**Crystals of space group Cm that contain tungsten, calculated density and volume per atom**

The table below lists the density and volume per atom of 13 crystals of space group Cm that contain tungsten, calculated at the PBEsol level with the unnamed code.

| crystal | density (g/cm³) | volume per atom (Å³) |
|---|---|---|
| Ta5WN6 | 14.6 | 11.12 |
| Hf3W3C5 | 14.5 | 11.98 |
| CrRh10W | 13.0 | 13.48 |
| CrW2MoN4 | 12.4 | 9.57 |
| Nb3Co6NiW3 | 12.4 | 12.81 |
| Nb3Co6CuW3 | 12.4 | 12.90 |
| Ta2WMoN4 | 11.8 | 12.26 |
| CrWN2 | 10.5 | 10.42 |
| CrNi10W | 10.5 | 10.85 |
| VW2SiGe5 | 10.4 | 14.42 |
| Cr2WMo5N8 | 9.7 | 9.41 |
| W2MoSi5Ge | 9.2 | 13.59 |
| Ti2VWO8 | 5.3 | 12.05 |

The highest density belongs to Ta5WN6 (14.6 g/cm³) and the lowest to Ti2VWO8 (5.3 g/cm³). The density and the volume per atom do not appear to be related in any consistent way here.

Density equals the mean atomic mass divided by the volume per atom. With mass in u and volume in Å³, multiplying by 1.6605 gives g/cm³. Although the density of CrNi10W (10.5 g/cm³) is close to that of VW2SiGe5 (10.4 g/cm³), their volumes per atom differ markedly: 10.85 Å³ against 14.42 Å³.